This table lists 11 point defects in crystals that contain chlorine together with their defect formation energy and outward shift of the neighbours, each computed with MACE-MPA-0+D3(BJ) as implemented in MACE.

| crystal | crystal structure | defect | defect formation energy (eV) | mean outward shift of neighbours (Å) |
|---|---|---|---|---|
| Cs2NaAlCl6 | Fm-3m | Cs vacancy, cell of 29 atoms | 4.98 | 0.1 |
| Na3BrCl2 | I4/mmm | Na vacancy (next to 4 Br and 2 Cl), cell of 29 atoms | 3.88 | 0.1 |
| KLaCl4 | R-3m | Cl vacancy (4-fold site), cell of 23 atoms | 3.78 | 0.3 |
| Li6MgCl8 | Fm-3m | Cl vacancy (5-fold site), cell of 29 atoms | 3.59 | 0.2 |
| Ba2BiSbCl2O4 | Amm2 | Cl vacancy (4-fold site), cell of 29 atoms | 3.13 | 0.1 |
| Al2Se2BrCl | Pmm2 | Se-on-Cl antisite, −1.2% biaxial strain in the (001) plane, cell of 24 atoms | 1.87 | −0.2 |
| RbNiCl3 | P6_3/mmc | Ni vacancy, cell of 29 atoms | 1.41 | 0.2 |
| CdCl2 | R-3m | Cl vacancy, cell of 47 atoms | 0.83 | 0.3 |
| ZrCl4 | P2/c | Cl vacancy (2-fold site), cell of 29 atoms | 0.72 | 0.2 |
| Nb2Br5Cl3 | Cm | Br-on-Cl antisite (site 2 of 3), cell of 30 atoms | 0.36 | 0.0 |
| AlCl3 | C2/m | Cl vacancy (site 1 of 2), −1.5% biaxial strain in the (001) plane, cell of 31 atoms | 0.28 | 0.3 |

No clear relationship between the defect formation energy and the outward shift of the neighbours emerges from this table. Energies are quoted for neutral defects, with the pure elements serving as the reference for exchanged atoms.